For 14 crystals that contain titanium, the table gives the volume per atom and density. These are calculated values, obtained with PBE in VASP 6.6.1.

```
crystal               volume per atom (Å³)  density (g/cm³)
TiTlPSe5 (C2/m)                     30.197            4.661
Ti3Te4 (C2/m)                       24.227            6.404
TiTa3 (Cmmm)                        18.030           13.601
Zr3Ti2Si3 (P6_3/mcm)                17.578            5.357
NaZrTiBiO6 (Cm)                     16.588            4.676
Ti3NbSi4 (Pmmm)                     14.984            4.832
Ti12AlIn3N4 (Im-3m)                 14.641            5.681
HfTi3N2 (Amm2)                      13.212            7.334
BaTi3Pb2O9 (P3m1)                   13.108            7.088
LaTiTaO6 (Pna2_1)                   12.832            6.668
TiCrAlC (P6_3mc)                    12.383            4.655
Hf2TiC2N (I4mm)                     11.576           10.589
Ti2CrMo5N8 (P3m1)                    9.789            7.840
Mg2TiSiO6 (R3)                       9.741            3.760
```

- Knowing the volume per atom of a crystal here tells you little about its density.
- The density of a crystal is its mean atomic mass over its volume per atom. With u and Å³ as units, the conversion factor to g/cm³ is 1.6605.
- With almost equal volume per atom (9.789 Å³ for Ti2CrMo5N8, 9.741 Å³ for Mg2TiSiO6), these two still differ clearly in density: 7.840 g/cm³ against 3.760 g/cm³.
- The volume per atom spans from 9.741 Å³ for Mg2TiSiO6 to 30.197 Å³ for TiTlPSe5.